Calculations with rSCAN, run in VASP, provide the band gap and mean nearest-neighbour distance of the 8 crystals that contain aluminium in the table below.

```
crystal            band gap (eV)  mean nearest-neighbour distance (Å)
Al5CuRu2 (Pmm2)             0.00                                2.569
AlAs (NiAs type)            0.00                                2.622
AlIn2Sb3 (I-4m2)            0.56                                2.763
AlIn2Sb2P (I-4m2)           0.58                                2.637
AlInAs2 (P-4m2)             1.15                                2.514
Ga3AlAs4 (P-43m)            1.22                                2.457
AlGaIn2O6 (R3)              2.85                                1.954
SrAl2Se4 (Cccm)             3.64                                2.512
```

The smallest mean nearest-neighbour distance belongs to AlGaIn2O6 (1.954 Å), the largest mean nearest-neighbour distance to AlIn2Sb3 (2.763 Å). The mean nearest-neighbour distance and the band gap tend to move in opposite directions: a larger mean nearest-neighbour distance usually comes with a smaller band gap. AlIn2Sb2P runs against this tendency: its mean nearest-neighbour distance is larger than that of Al5CuRu2 (2.637 Å against 2.569 Å), yet its band gap is larger (0.58 eV against 0.00 eV). Compare AlInAs2 and SrAl2Se4: the mean nearest-neighbour distance is 2.514 Å and 2.512 Å, nearly equal, while the band gap is 1.15 eV and 3.64 eV.